Mean nearest-neighbour distance, formation energy and density of crystals of space group R-3m from calculation

The table below collects the calculated mean nearest-neighbour distance, formation energy and density of 11 crystals of space group R-3m, obtained with PBE in GPAW 26.7.0.

| crystal | mean nearest-neighbour distance (Å) | formation energy (eV/atom) | density (g/cm³) |
|---|---|---|---|
| Ga4C | 2.087 | 0.28 | 4.87 |
| HfTiO4 | 2.114 | −3.03 | 7.84 |
| KPd2O3 | 2.163 | −0.77 | 4.79 |
| LuOF | 2.295 | −3.74 | 9.10 |
| Li2ScTaCo4 | 2.505 | 0.01 | 7.67 |
| BaAu4S6 | 2.513 | −0.30 | 4.97 |
| HfSn3S8 | 2.586 | −0.64 | 4.51 |
| FeRu | 2.609 | 0.17 | 10.20 |
| CaLi4CdSi2 | 2.714 | −0.20 | 2.84 |
| Sc4Al2CuIr | 2.860 | −0.54 | 5.58 |
| Pb2TeS | 3.087 | −0.45 | 7.73 |

No clear connection between the density and the formation energy appears in these data. Despite almost equal densities, 7.84 g/cm³ for HfTiO4 and 7.73 g/cm³ for Pb2TeS, the two differ clearly in formation energy: −3.03 eV/atom against −0.45 eV/atom. With 10.20 g/cm³, FeRu has the highest density in the table, and CaLi4CdSi2 has the lowest, at 2.84 g/cm³.

Densities from PBE are usually slightly too low, because the volumes it gives are slightly larger than measured.